# Table of basal-plane thermal expansion coefficient at 300 K and heat capacity at 300 K for crystals of space group I-4m2

The table lists the basal-plane thermal expansion coefficient at 300 K and heat capacity at 300 K of 9 crystals of space group I-4m2, calculated with PET-OMAD-S in UPET.

<table>
<tr><th>crystal</th><th>basal-plane thermal expansion coefficient at 300 K (×10⁻⁶/K)</th><th>isobaric heat capacity at 300 K (J/(K·mol of atoms))</th></tr>
<tr><td>BaSrCu4O4</td><td>57.5</td><td>21.95</td></tr>
<tr><td>LuScP2O8</td><td>12.9</td><td>17.13</td></tr>
<tr><td>LuYP2O8</td><td>7.2</td><td>17.10</td></tr>
<tr><td>B3PN2</td><td>6.1</td><td>11.48</td></tr>
<tr><td>B3AsN2</td><td>5.3</td><td>12.92</td></tr>
<tr><td>YScP2O8</td><td>5.0</td><td>16.77</td></tr>
<tr><td>Y2AsPO8</td><td>4.8</td><td>17.81</td></tr>
<tr><td>B3SbAs2</td><td>3.2</td><td>18.01</td></tr>
<tr><td>AlB2As3</td><td>-1.7</td><td>19.54</td></tr>
</table>

No consistent trend connects the basal-plane thermal expansion coefficient at 300 K with the heat capacity at 300 K in the table. The extremes of heat capacity at 300 K are BaSrCu4O4 with 21.95 J/(K·mol of atoms) and B3PN2 with 11.48 J/(K·mol of atoms).